**Computed formation energy, mean nearest-neighbour distance and density of crystals that contain gallium**

The formation energy, mean nearest-neighbour distance and density of 8 crystals that contain gallium were calculated with rev-vdW-DF2 in VASP 6.6.1 and are listed below. No calculation is needed for the mean atomic mass, which follows from the formula. Whether each of these crystals can actually be made is not established by the calculations, and some are known only on paper.

\begin{tabular}{lrrrr}
\hline
crystal & formation energy (eV/atom) & mean atomic mass (u) & mean nearest-neighbour distance (Å) & density (g/cm³) \\
\hline
ScGa3B2N6 (P3m1) & -0.139 & 30.0 & 1.8237 & 4.65 \\
Ga2NCl (Pmn2\_1) & -0.435 & 47.2 & 2.1774 & 4.41 \\
Ga2AgSbS5 (P3m1) & -0.469 & 58.8 & 2.4066 & 4.43 \\
Ga3In3Se4S2 (Cm) & -0.545 & 77.8 & 2.4986 & 4.88 \\
Ga4Te3Se3 (C2/m) & -0.273 & 89.9 & 2.6455 & 6.11 \\
GaIn3Te2Se2 (P3m1) & -0.354 & 103.4 & 2.7111 & 5.40 \\
AlGaIn2Te4 (P3m1) & -0.309 & 104.6 & 2.7153 & 5.18 \\
GaGeBi3Te7 (P3m1) & -0.176 & 138.5 & 3.0120 & 7.26 \\
\hline
\end{tabular}

Mean nearest-neighbour distance and mean atomic mass put the crystals in the same order throughout. The mean nearest-neighbour distance is largest for GaGeBi3Te7 (3.0120 Å) and smallest for ScGa3B2N6 (1.8237 Å).